Using VASP with PBE, we computed the effective hole mass, mean nearest-neighbour distance and density for a set of 21 crystals that contain gallium, listed in the table that follows.

```
crystal      structure  hole mass (mₑ)  mean nearest-neighbour distance (Å)  density (g/cm³)
Y2AlGa2N5         I4mm            0.39                               2.0259            5.739
VGaO4            I-4m2            5.60                               1.8923            4.515
Sc2GaInN4          R3m            0.55                               2.0652            4.799
Al6Ga2SbP7          Cm            0.29                               2.3981            3.036
AlGa5P6           P3m1            0.27                               2.3832            3.723
YGa6InN8         P-42m            1.37                               2.0194            5.842
ScAl3Ga2N6          Cm            1.05                               1.9321            4.156
Y2GaInO6         P-6m2            1.21                               2.0837            5.576
GaInB2N4           R3m            0.51                               1.7001            5.617
Ga6SbAs2P3          C2            0.10                               2.4399            4.676
ScGaIn2N4         P3m1            0.65                               2.0760            5.671
Ga5InN6             Cm            0.37                               1.9783            6.090
Ga2AsP              Cm            0.12                               2.4153            4.579
Al4GaP5            R3m            0.32                               2.3829            2.647
YGaO3             R-3c            1.19                               2.0387            6.038
AlGaIn4AsP5         Cm            0.14                               2.4983            4.361
Lu4AlGa3O12         R3            1.86                               2.0369            8.013
AlGa2As3          P3m1            0.10                               2.4842            4.574
GaSbSe3             Cc            1.19                               2.4886            4.848
AlGa4P5             Cm            0.23                               2.3824            3.666
Ga3AlAs4          Amm2            0.08                               2.4847            4.696
```

The largest effective hole mass belongs to VGaO4 and the smallest effective hole mass to Ga3AlAs4, with 5.60 mₑ and 0.08 mₑ respectively. Crystals with a larger mean nearest-neighbour distance mostly have a smaller effective hole mass, though the trend is not strict. Compare GaSbSe3 with AlGa4P5: the mean nearest-neighbour distance is larger for GaSbSe3 (2.4886 Å against 2.3824 Å), while the effective hole mass is larger (1.19 mₑ against 0.23 mₑ). We also see an exception in Y2GaInO6 compared with Ga5InN6. At 2.0837 Å, Y2GaInO6 has a larger mean nearest-neighbour distance than Ga5InN6 (1.9783 Å), but a larger effective hole mass (1.21 mₑ against 0.37 mₑ). Averaged over the 4 crystals that contain oxygen, the effective hole mass is 2.46 mₑ. For the others it is 0.45 mₑ. PBE usually gives volumes slightly larger than measured, so densities come out slightly too low.